## Table of electron affinity, band gap and ionisation energy for sheets that contain tellurium

The table lists the electron affinity, band gap and ionisation energy of 6 sheets that contain tellurium, calculated with PBE in CP2K 2026.2. The crystal structures were relaxed beforehand with rev-vdW-DF2.

```
crystal                            form  electron affinity (eV)  band gap (eV)  ionisation energy (eV)
WMoTe4                         2 layers                   3.655            1.0                     4.6
MoTe2                          2 layers                   3.750            1.0                     4.7
CdMoTeO6                   single layer                   4.788            3.2                     8.0
PbSb2Te4  parallel, Te over a deeper Te                   3.594            0.3                     3.9
WTe2                       single layer                   2.880            1.1                     4.0
SnSb2Te4                       2 layers                   4.294            0.4                     4.7
```

There is a general trend in the table. When the ionisation energy is higher, the electron affinity is in most cases larger as well. An exception can be seen in WTe2 and PbSb2Te4. With an ionisation energy of 4.0 eV against 3.9 eV, WTe2 has the higher ionisation energy, and still its electron affinity is smaller: 2.880 eV against 3.594 eV for PbSb2Te4. With 4.788 eV, the electron affinity of CdMoTeO6 is the largest in the table. The electron affinity of WTe2, 2.880 eV, is the smallest.